The mean nearest-neighbour distance, refractive index and birefringence of 7 crystals that contain titanium are given below. These values come from calculations with PBE in VASP. One column is not a calculated result. The mean atomic mass follows from the formula of each crystal.

```
crystal             mean nearest-neighbour distance (Å)  long-wavelength refractive index  mean atomic mass (u)  birefringence, extraordinary less ordinary index
TiSiO4 (P321)                                    1.7049                              1.66                 23.32                                              0.00
Zr2TiSiO8 (I-4m2)                                1.7967                              2.17                 32.20                                              0.15
HfTiGe2O8 (I-4m2)                                1.8134                              2.30                 41.63                                              0.11
MgTiO3 (R-3)                                     1.9131                              2.17                 24.03                                             -0.31
TiGeO3 (P4mm)                                    1.9185                              2.41                 33.70                                             -0.03
Ca2TiSnO6 (P4/mmm)                               2.1163                              2.23                 34.27                                              0.05
Ba2HfTiO6 (P4mm)                                 2.1588                              2.27                 59.70                                             -0.09
```

The mean atomic mass and the mean nearest-neighbour distance go roughly hand in hand here. A higher mean atomic mass generally comes with a larger mean nearest-neighbour distance. An exception to the trend: HfTiGe2O8 has a higher mean atomic mass than TiGeO3 (41.63 u against 33.70 u), but a smaller mean nearest-neighbour distance (1.8134 Å against 1.9185 Å). For Ba2HfTiO6 the mean nearest-neighbour distance is 2.1588 Å, the largest value in the table. For TiSiO4 it is 1.7049 Å, the smallest value.

Calculations of this kind do not tell us whether all of these crystals can be made. Some of them exist only on paper.